I computed the shear modulus, lattice parameter a and elastic constant C33 for 17 crystals of space group R3 that contain oxygen with SevenNet-0, using SevenNet 0.13.0, and collect the results in the following table.

| crystal | shear modulus (GPa) | a (Å) | C33 (GPa) |
|---|---|---|---|
| ScGa3O6 | 72.56 | 5.134 | 279 |
| HfZn2SnO6 | 68.65 | 5.340 | 232 |
| ScFeBiSbO6 | 30.67 | 5.727 | 78 |
| Li2IrReO6 | 63.16 | 5.098 | 196 |
| Ti2MnCdO6 | 45.87 | 5.251 | 193 |
| Mg2ZrTiO6 | 64.98 | 5.235 | 225 |
| LuSc3Al2Ga2O12 | 78.43 | 5.197 | 225 |
| Sc2AlRuO6 | 61.47 | 5.191 | 231 |
| Sc2FeBiO6 | 54.74 | 5.489 | 188 |
| AlInO3 | 74.63 | 5.307 | 223 |
| MgZnSiGeO6 | 71.80 | 4.918 | 264 |
| Y2AlInO6 | 61.52 | 5.531 | 138 |
| LiZr2BiO6 | 43.52 | 5.691 | 138 |
| AlInGeSnO6 | 42.02 | 5.239 | 143 |
| NaH6SO6F | 15.25 | 5.765 | 69 |
| ScFeBi2O6 | 39.78 | 5.700 | 113 |
| Sc2FeRuO6 | 49.31 | 5.273 | 182 |

Crystals with a higher shear modulus mostly have a higher elastic constant C33 as well. One counterexample is Y2AlInO6 compared with Ti2MnCdO6. Its shear modulus is higher (61.52 GPa versus 45.87 GPa), while its elastic constant C33 is lower (138 GPa versus 193 GPa).

A further exception is LuSc3Al2Ga2O12 against MgZnSiGeO6: LuSc3Al2Ga2O12 has the higher shear modulus (78.43 GPa versus 71.80 GPa), but its elastic constant C33 is lower, at 225 GPa compared with 264 GPa. The elastic constant C33 is highest for ScGa3O6, with 279 GPa, and lowest for NaH6SO6F, with 69 GPa. Nearly the same shear modulus does not mean the same elastic constant C33 here: Sc2AlRuO6 has 61.47 GPa and 231 GPa, Y2AlInO6 has 61.52 GPa and 138 GPa. The mean elastic constant C33 is 129 GPa among the 4 crystals that contain bismuth and 200 GPa among the others. A calculation of this type does not tell me whether a crystal can be made, and some of those listed exist only on paper.